I ran PBEsol calculations in CP2K 2026.2 for 13 crystals that contain cadmium, and the table gives the formation energy, volume per atom and minimum direct gap that came out of them. The mean atomic mass is given by the formula and does not depend on the calculations.

```
crystal            structure  formation energy (eV/atom)  mean atomic mass (u)  volume per atom (Å³)  minimum direct gap (eV)
ZnCdTe2                  R3m                       -0.35                   108                  31.7                     0.56
CdF2                fluorite                       -2.15                    50                  13.2                     3.31
CdPbSe2               P6_3mc                       -0.44                   119                  30.4                     1.08
RbCdBr3     cubic perovskite                       -1.38                    88                  33.4                     1.06
ZnCd3Se2S2              P3m1                       -0.64                    78                  25.4                     0.64
CdAgAuSiS4               I-4                       -0.40                    72                  21.6                     0.48
CdCl2                   Pnnm                       -1.15                    61                  24.4                     2.66
CdAl2O4                  R3m                       -2.44                    33                  11.1                     2.43
ZnCdSeS                 P3m1                       -0.62                    72                  23.8                     0.44
Ga2CdO4                  R3m                       -1.62                    45                  12.1                     1.32
RbCdBr3               P6_3mc                       -1.41                    88                  33.5                     2.61
Cd3Te2Se                Imm2                       -0.41                   112                  33.0                     0.40
RbCdBr3             P6_3/mmc                       -1.41                    88                  33.5                     2.61
```

The 3 crystals that contain bromine have a mean volume per atom of 33.5 Å³, the others one of 22.7 Å³. On the whole, the volume per atom is larger where the mean atomic mass is higher, though not in every case.

Compare CdPbSe2 with RbCdBr3 (P6_3mc). Although CdPbSe2 has the higher mean atomic mass, 119 u against 88 u, its volume per atom of 30.4 Å³ is smaller than that of RbCdBr3 (P6_3mc), 33.5 Å³. Comparing Cd3Te2Se with RbCdBr3 (P6_3/mmc) gives another exception. With 112 u against 88 u, the mean atomic mass of Cd3Te2Se is higher, whereas its volume per atom is smaller: 33.0 Å³ against 33.5 Å³.